For 6 crystals of space group P4mm I computed formation energy and band gap at the LDA level in SIESTA. The table gives the values.

| crystal | formation energy (eV/atom) | band gap (eV) |
|---|---|---|
| Al3NiPtRh | -0.922 | 0.00 |
| Al3NiIrRu | -0.838 | 0.00 |
| TaSiGe | -0.357 | 0.00 |
| Li2Be2SiS | -0.453 | 0.52 |
| Li2Be2CS | -0.514 | 1.37 |
| Li2Be2GeS | -0.494 | 0.51 |

- The series Li2Be2CS 1.37 eV, Li2Be2SiS 0.52 eV, Li2Be2GeS 0.51 eV shows the band gap falling at each step down the group.
- Within this set, the formation energy does not follow the band gap in any recognizable manner.
- Among the entries, 3 crystals contain sulfur. Their mean band gap comes to 0.80 eV, while the remaining crystals give 0.00 eV.